**Point defects in crystals that contain magnesium compared by change in volume per atom and distance to the site's neighbours**

In this section we look at 10 point defects in crystals that contain magnesium, whose change in volume per atom and distance to the site's neighbours were calculated with PET-OMat-S in UPET and are given in the table below.

```
crystal    crystal structure                      defect  change in volume (%)  mean distance to neighbours (Å)
Mg3ZnO4                 Cmmm  Ga-doped, cell of 32 atoms                  1.84                           2.1879
Mg4TeO7                F-43m  Al-doped, cell of 24 atoms                  1.05                           1.7823
Mg2In                  P-62m                    16.7% Au                 -2.97                           3.0731
Li3Mg3Ag2               Amm2  Sn-doped, cell of 32 atoms                  0.93                           3.0130
MgZn3O4                P-43m                    16.7% Cu                 -0.62                           2.0039
Mg2PN3                Cmc2_1  Na-doped, cell of 48 atoms                  1.04                           2.2973
MgZnO2                  R-3m   F-doped, cell of 28 atoms                  3.65                           2.2988
Mg2CoO4               spinel  Li-doped, cell of 28 atoms                 -0.47                           2.1321
MgTe                wurtzite                    5.56% Li                 -0.62                           2.7774
Mg3SbAs                   Pm  Sn-doped, cell of 30 atoms                  1.72                           2.8825
```

The change in volume per atom ranges from -2.97 % for Mg2In with 16.7% Au up to 3.65 % for F-doped MgZnO2. Comparing the distance to the site's neighbours with the change in volume per atom, we find no clear pattern connecting the two for these crystals.